Calculations with r2SCAN in the unnamed code were carried out for 14 point defects in crystals that contain nitrogen, and the resulting outward shift of the neighbours, maximum shift of a host atom and maximum gap near the Fermi level are tabulated below.

```
crystal      crystal structure                                             defect  mean outward shift of neighbours (Å)  max. shift of a host atom (Å)  max. gap near the Fermi level (eV)
InN                   wurtzite                        N vacancy, cell of 35 atoms                                -0.046                           0.05                               1.118
Sc4In3N7                  C2/m  Sc-on-In antisite (site 2 of 2), cell of 28 atoms                                -0.047                           0.07                               1.586
Al5GaAs3P2N                 Cm   P-on-As antisite (site 2 of 3), cell of 36 atoms                                -0.057                           0.07                               0.471
Zr3Hf3N4O6                  Cm          O vacancy (site 2 of 6), cell of 31 atoms                                 0.011                           0.07                               1.831
YScInN3                   P3m1                 Y-on-Sc antisite, cell of 24 atoms                                 0.058                           0.07                               1.514
ScInN2                  Pmn2_1                In-on-Sc antisite, cell of 32 atoms                                 0.062                           0.08                               1.704
Sc4InN5                   R-3m          N vacancy (site 3 of 3), cell of 29 atoms                                 0.094                           0.10                               0.880
SiGe3Sn2N8                 R3m                Sn-on-Ge antisite, cell of 28 atoms                                 0.090                           0.10                               1.872
Sc3Ga2InN6                  Cm         Ga vacancy (site 2 of 2), cell of 23 atoms                                 0.147                           0.19                               1.930
AlGaIn2N4                  I-4                        N vacancy, cell of 31 atoms                                 0.010                           0.23                               1.724
Al2GaInN4                   Cm         Ga vacancy (site 2 of 2), cell of 31 atoms                                 0.208                           0.23                               0.592
AlGa3In2N6                P3m1  Al-on-In antisite (site 2 of 2), cell of 36 atoms                                -0.210                           0.24                               1.067
Ga3AlN4                   P3m1                       Al vacancy, cell of 31 atoms                                 0.236                           0.26                               0.884
TiSiN2O                     Cc                        O vacancy, cell of 39 atoms                                -0.212                           0.28                               1.905
```

The maximum gap near the Fermi level and the maximum shift of a host atom appear to vary independently of each other in this set. With maximum gap near the Fermi level values of 1.872 eV and 1.905 eV, the Sn-on-Ge antisite in SiGe3Sn2N8 and the O vacancy in TiSiN2O are nearly matched, but the maximum shift of a host atom of the Sn-on-Ge antisite in SiGe3Sn2N8 (0.10 Å) differs clearly from that of the O vacancy in TiSiN2O (0.28 Å).